Calculated density, volume per atom and density of states near the Fermi level of crystals that contain tantalum

Calculations with PBEsol in GPAW 26.7.0 supplied the density, volume per atom and density of states near the Fermi level shown below for 14 crystals that contain tantalum. Mean atomic masses are derived from the formulae, not from the calculations.

| crystal | density (g/cm³) | volume per atom (Å³) | DOS within 0.2 eV of the Fermi level (states/eV per atom) | mean atomic mass (u) |
|---|---|---|---|---|
| Mg2TaFeO6 (Fm-3m) | 5.825 | 10.9 | 0.331 | 38.14 |
| TaNbC2 (P4/mmm) | 11.280 | 11.0 | 0.335 | 74.47 |
| ZrTaN2 (P4/mmm) | 11.281 | 11.0 | 0.398 | 75.05 |
| Ta3Si5Ge (C2) | 9.549 | 14.6 | 0.346 | 83.99 |
| Hf2TaNbN4 (Pmm2) | 13.076 | 10.9 | 0.292 | 85.86 |
| TaAlCoRu (P4mm) | 11.167 | 13.7 | 0.574 | 91.98 |
| HfTa2C3 (Immm) | 14.058 | 11.3 | 0.277 | 96.07 |
| TaN (P-62m) | 14.401 | 11.2 | 0.097 | 97.48 |
| TaW4C5 (P-6m2) | 15.469 | 10.5 | 0.265 | 97.64 |
| TiTaMo2 (P4mm) | 10.944 | 16.0 | 1.014 | 105.18 |
| TaNbMo2 (Imm2) | 11.836 | 16.3 | 0.586 | 116.44 |
| Ta3Ag (Pm-3n) | 15.517 | 17.4 | 1.469 | 162.68 |
| Ta3Sb (Pm-3n) | 15.336 | 18.0 | 0.350 | 166.15 |
| TaW7 (C2/m) | 19.172 | 15.9 | 0.389 | 183.48 |

Crystals with a larger volume per atom tend to have a higher density of states near the Fermi level as well, although the relation is not strict. Compared with Mg2TaFeO6, TaN has the larger volume per atom (11.2 Å³ against 10.9 Å³) and yet the lower density of states near the Fermi level (0.097 states/eV per atom against 0.331 states/eV per atom). A further exception is found in Ta3Si5Ge and ZrTaN2. Although the volume per atom of Ta3Si5Ge is larger, at 14.6 Å³ compared with 11.0 Å³, its density of states near the Fermi level (0.346 states/eV per atom) is lower than that of ZrTaN2 (0.398 states/eV per atom). Of the crystals listed, Ta3Ag has the highest density of states near the Fermi level, at 1.469 states/eV per atom, and TaN the lowest, at 0.097 states/eV per atom. With a volume per atom of 16.0 Å³, TiTaMo2 nearly matches TaW7 (15.9 Å³). Its density of states near the Fermi level of 1.014 states/eV per atom, however, is clearly different from the 0.389 states/eV per atom of TaW7.